# A table of defect formation energy and maximum shift of a host atom for boron interstitials

Each row of the table is one of 20 boron interstitials. The defect formation energy and maximum shift of a host atom are given for each. The calculations used PET-MAD-S 1.6 and were run in UPET.

| crystal | crystal structure | defect | defect formation energy (eV) | max. shift of a host atom (Å) |
|---|---|---|---|---|
| WB2 | P6_3/mmc | B interstitial, cell of 49 atoms | 3.249 | 0.065 |
| Pd | hcp | B interstitial, cell of 37 atoms | -1.220 | 0.081 |
| Ru2B3 | P6_3/mmc | B interstitial, cell of 41 atoms | 2.308 | 0.084 |
| Pt | fcc | B interstitial, cell of 28 atoms | -0.725 | 0.086 |
| Al5CuMo2 | P4/mmm | B interstitial, cell of 33 atoms | 0.918 | 0.134 |
| LiHg3 | P6_3/mmc | B interstitial, +1.2% biaxial strain in the (0001) plane, cell of 25 atoms | 2.516 | 0.158 |
| Al6Cu | C2/m | B interstitial, cell of 36 atoms | 1.166 | 0.188 |
| PtSi | Pnma | B interstitial, cell of 33 atoms | 3.768 | 0.190 |
| Ta2NbN3 | Pmc2_1 | B interstitial, cell of 25 atoms | 3.344 | 0.232 |
| WSi2 | I4/mmm | B interstitial, cell of 28 atoms | 2.731 | 0.253 |
| MoN | P6_3mc | B interstitial, cell of 33 atoms | 2.976 | 0.260 |
| ZrTi3Si4 | Pm | B interstitial, cell of 33 atoms | 0.876 | 0.276 |
| CoSi | P2_13 | B interstitial, cell of 33 atoms | 3.066 | 0.295 |
| Nb8CN7 | P-3m1 | B interstitial, cell of 33 atoms | 5.124 | 0.354 |
| Zr2HfTiN4 | R3m | B interstitial, cell of 33 atoms | 4.652 | 0.499 |
| CaPt2 | cubic Laves | B interstitial, cell of 25 atoms | 1.528 | 0.512 |
| ZrZn2 | cubic Laves | B interstitial, cell of 25 atoms | 1.272 | 0.574 |
| ZrMo2 | cubic Laves | B interstitial, cell of 25 atoms | 0.642 | 0.638 |
| ZrB2 | P6/mmm | B interstitial, cell of 25 atoms | 5.680 | 0.707 |
| W2MoN3 | P-6m2 | B interstitial, cell of 25 atoms | 1.770 | 1.595 |

For the B interstitial in ZrB2 the defect formation energy is 5.680 eV. No crystal in the table goes above that. For the B interstitial in Pd it is -1.220 eV, and none goes below. Now compare defect formation energy and maximum shift of a host atom. In this table there is no clear relation between them. In this table, 3 crystals contain boron. Their mean defect formation energy is 3.746 eV. The remaining crystals average 2.024 eV. We treat neutral defects only. Their energies assume the atoms come from, or go to, the pure elements.